Effective electron mass and band gap of 9 crystals of space group R3m, from LDA calculations in CP2K. As is usual for LDA, the band gaps here are likely smaller than measured. These calculations do not show whether all of these crystals can be made. Some exist only on paper.

```
crystal    electron mass (mₑ)  band gap (eV)
Mg5Se2S3                0.209            2.4
Tl3SbSe3                0.234            0.7
Al2In2BN5               0.216            0.9
InAlN2                  0.149            1.0
Tl3BiSe3                0.331            0.6
Sc2AlGaN4               0.355            0.6
Bi2Te2S                 0.107            0.4
HgPb3Se4                0.447            0.3
Sc3GaInN5               0.514            1.0
```

Effective electron mass shows no clear dependence on band gap among these crystals. Sc3GaInN5 tops the table in effective electron mass with 0.514 mₑ, and Bi2Te2S comes last with 0.107 mₑ.